## Computed minimum direct gaps for crystals that contain oxygen

Calculation setup: HSE06, code VASP. The table gives minimum direct gaps for 12 crystals that contain oxygen. All calculations use structures relaxed previously with PBEsol. The average atomic mass column is taken from the chemical formula, not computed.

\begin{tabular}{lrr}
\hline
crystal & minimum direct gap (eV) & mean atomic mass (u) \\
\hline
Ti3SiO8 (Cmmm) & 3.11 & 25 \\
HfO2 (Pca2\_1) & 6.24 & 70 \\
AgBiO2 (P4mm) & 1.51 & 87 \\
HfTiO4 (I4\_1md) & 4.16 & 48 \\
ZrHfSiSnO8 (Pmmm) & 3.42 & 45 \\
AgBO2 (P2\_1/c) & 2.72 & 38 \\
ScBiO3 (P3m1) & 2.42 & 60 \\
ZrHf3O8 (Pmm2) & 6.14 & 63 \\
ScGaIn2O6 (P-6m2) & 3.67 & 44 \\
BaSrTi2O6 (Imm2) & 3.42 & 42 \\
Ba2LaTaO6 (C2/m) & 5.28 & 69 \\
Sr2AgIO6 (Fm-3m) & 0.79 & 51 \\
\hline
\end{tabular}

Knowing the mean atomic mass of a crystal here tells you little about its minimum direct gap. Minimum direct gap ranges from 0.79 eV for Sr2AgIO6 to 6.24 eV for HfO2. 3 of the crystals contain silver. Their mean minimum direct gap is 1.67 eV, compared with 4.21 eV for the rest.